Crystals that contain silicon, maximum zone-centre phonon frequency without LO shift, elastic constant C44, elastic constant C12 and elastic constant C13 from calculation

The maximum zone-centre phonon frequency without LO shift, elastic constant C44, elastic constant C12 and elastic constant C13 of 8 crystals that contain silicon were calculated with r2SCAN in GPAW 26.7.0 and are tabulated below.

| crystal | structure | max. phonon at Γ, no LO shift (cm⁻¹) | C44 (GPa) | C12 (GPa) | C13 (GPa) |
|---|---|---|---|---|---|
| NbSi2 | I4/mmm | 326.84 | 189 | 136.6 | 102.89 |
| WSi2 | I4/mmm | 454.36 | 218 | 116.0 | 96.81 |
| Si5Ge | P3m1 | 506.65 | 60 | 49.4 | 39.67 |
| SiGe | wurtzite | 415.29 | 50 | 45.6 | 27.83 |
| Si5Sn | P3m1 | 493.54 | 51 | 43.8 | 36.78 |
| Na2CdSiS4 | I-42m | 525.36 | 3 | 42.4 | 30.44 |
| SiSn | wurtzite | 349.20 | 34 | 37.4 | 24.31 |
| SiGe3 | P-4m2 | 404.68 | 71 | 22.2 | 49.05 |

The elastic constant C13 broadly follows the elastic constant C44: crystals whose elastic constant C44 is higher mostly have a higher elastic constant C13. WSi2 departs from this: its elastic constant C44 is higher than that of NbSi2 (218 GPa against 189 GPa), yet its elastic constant C13 is lower (96.81 GPa against 102.89 GPa). The elastic constant C44 ranges from 3 GPa for Na2CdSiS4 to 218 GPa for WSi2.